## Results for films that contain oxygen: ionisation energy, surface energy and electron affinity

The following table gives the ionisation energy, surface energy and electron affinity of 9 films that contain oxygen. Every value in it was calculated with PBEsol in GPAW 26.7.0.

```
crystal        crystal structure    film  ionisation energy (eV)  surface energy (J/m²)  electron affinity (eV)
HgSO4(100)                Pmn2_1  16.4 Å                   7.591                   0.32                   5.993
MgSnO3(001)                 C2/m   6.0 Å                   6.937                   0.90                   4.769
Ag2O3(010)                  Fdd2   6.4 Å                   6.616                   1.14                   6.503
ZrO2(001)               P4_2/mnm   6.5 Å                   6.500                   1.51                   2.560
Bi2O3(001)               P-42_1c   5.5 Å                   6.461                   0.53                   4.039
In2O3(0001)                 R-3c   4.9 Å                   5.655                   1.24                   4.440
MgZnO2(11-20)                R3m   6.5 Å                   5.632                   1.23                   3.568
Bi2Se2O(100)              P4/nmm   6.1 Å                   4.794                   0.62                   4.755
NbNO(010)                 P2_1/c   5.0 Å                   3.224                   2.86                   2.292
```

The electron affinity ranges from 2.292 eV for NbNO(010) up to 6.503 eV for Ag2O3(010). If I compare two crystals from the table, the one with the larger electron affinity more often than not has the lower surface energy. I would point to Ag2O3(010) and Bi2O3(001) as a case that goes against this. Although Ag2O3(010) has the larger electron affinity (6.503 eV, compared with 4.039 eV), its surface energy (1.14 J/m²) is higher than that of Bi2O3(001) (0.53 J/m²).